For 13 crystals of two elements, the density and volume per atom given here were calculated with rigid-ion Morse, using LAMMPS 22 Jul 2025. The mean atomic mass is not a result of the calculations but follows directly from the formula.

```
crystal  structure  density (g/cm³)  mean atomic mass (u)  volume per atom (Å³)
SnO2          C2/m            5.984                 50.24                13.941
Cu2O         Pn-3m            6.103                 47.70                12.979
NiO           Cmcm            6.732                 37.35                 9.212
MgO       P6_3/mmc            2.961                 20.15                11.301
Cr2O3         R-3c            5.141                 30.40                 9.818
SnO2        P6_422            3.471                 50.24                24.033
TiO2      P4_12_12            1.899                 26.62                23.277
SiO2            P1            1.863                 20.03                17.853
ZnO          Pm-3n            4.716                 40.69                14.328
SnO2          Pbcn            7.040                 50.24                11.849
Gd2O3        P-3m1            8.097                 72.50                14.868
GeO2        I4/mmm            2.681                 34.88                21.603
MgO       wurtzite            2.775                 20.15                12.059
```

Where the mean atomic mass is higher, the density is mostly higher as well. For SnO2 (P6_422) (mean atomic mass 50.24 u, density 3.471 g/cm³) and NiO (mean atomic mass 37.35 u, density 6.732 g/cm³), the tendency fails: the higher mean atomic mass belongs to SnO2 (P6_422), yet its density is lower. Even with heavier atoms, SnO2 (P6_422) ends up less dense than NiO, because its volume per atom of 24.033 Å³ exceeds the 9.212 Å³ of NiO. Since density is mean atomic mass over volume per atom, the larger volume decides the outcome.